For 13 crystals of space group I4/mmm, the density, longitudinal speed of sound, band gap and volume per atom were calculated with PBE using Quantum ESPRESSO. The results are collected in the following table.

```
crystal   density (g/cm³)  longitudinal speed of sound (km/s)  band gap (eV)  volume per atom (Å³)
Pb3SeS2             7.543                                 3.4          0.435                  28.1
Na4BrCl3            2.373                                 4.1          4.675                  24.3
AgAuSn             11.253                                 3.1          0.000                  20.8
AuPdSn             11.971                                 3.4          0.000                  19.5
Li4AgCl5            2.782                                 4.3          1.825                  18.7
TiMo2               8.386                                 6.1          0.000                  15.8
YSc2InN4            5.679                                 7.6          0.712                  12.8
Sc2InN3             5.686                                 7.8          0.579                  12.0
Sc2GaN3             5.069                                 8.6          0.481                  11.0
Fe                  8.596                                 6.4          0.000                  10.8
Sc2AlN3             4.135                                10.0          0.315                  10.6
ZrH2                5.615                                 5.5          0.000                   9.2
TiH2                3.841                                 6.6          0.000                   7.2
```

Ordering the crystals by longitudinal speed of sound shows that the volume per atom mostly runs the other way. Those with a higher longitudinal speed of sound usually have a smaller volume per atom. The trend does not hold for all pairs. The longitudinal speed of sound of YSc2InN4 is higher than that of ZrH2 (7.6 km/s against 5.5 km/s), but its volume per atom is larger (12.8 Å³ against 9.2 Å³). Another case of this kind concerns Sc2GaN3 and TiH2. The longitudinal speed of sound of Sc2GaN3, at 8.6 km/s, is higher than the 6.6 km/s found for TiH2. Nevertheless, its volume per atom is larger, with 11.0 Å³ compared with 7.2 Å³. The 4 crystals that contain nitrogen have a mean longitudinal speed of sound of 8.5 km/s, compared with 4.8 km/s for the remaining ones.